The following table lists 7 films with (010) faces together with their ionisation energy, band gap and electron affinity, values that were obtained from optB88-vdW calculations carried out in CP2K 2026.2. The calculations start from crystal structures that had already been relaxed with r2SCAN.

| crystal | crystal structure | film | ionisation energy (eV) | band gap (eV) | electron affinity (eV) |
|---|---|---|---|---|---|
| Al4GaAs5(010) | Cm | 6.0 Å | 5.519 | 0.5 | 5.0 |
| Sr3P4(010) | Fdd2 | 8.6 Å | 3.381 | 1.0 | 2.4 |
| Zn3SeS2(010) | Imm2 | 11.6 Å | 5.956 | 1.9 | 4.0 |
| Ga4InP5(010) | Cm | 3.9 Å | 5.802 | 1.9 | 3.9 |
| Ge2SiN4(010) | P2_1/m | 7.6 Å | 6.054 | 1.0 | 5.0 |
| YScInN3(010) | Imm2 | 9.4 Å | 4.152 | 1.3 | 2.9 |
| AlGa3As2P2(010) | Cm | 3.9 Å | 5.712 | 1.9 | 3.9 |

In most cases, a crystal whose electron affinity is larger than that of another also has the higher ionisation energy of the two, though some pairs depart from this pattern. An exception can be seen in Al4GaAs5(010) compared with Ga4InP5(010), since Al4GaAs5(010) has a larger electron affinity (5.0 eV as opposed to 3.9 eV) but a lower ionisation energy (5.519 eV as opposed to 5.802 eV). Within this set, Ge2SiN4(010) has the highest ionisation energy, at 6.054 eV, whereas Sr3P4(010) has the lowest ionisation energy, at 3.381 eV.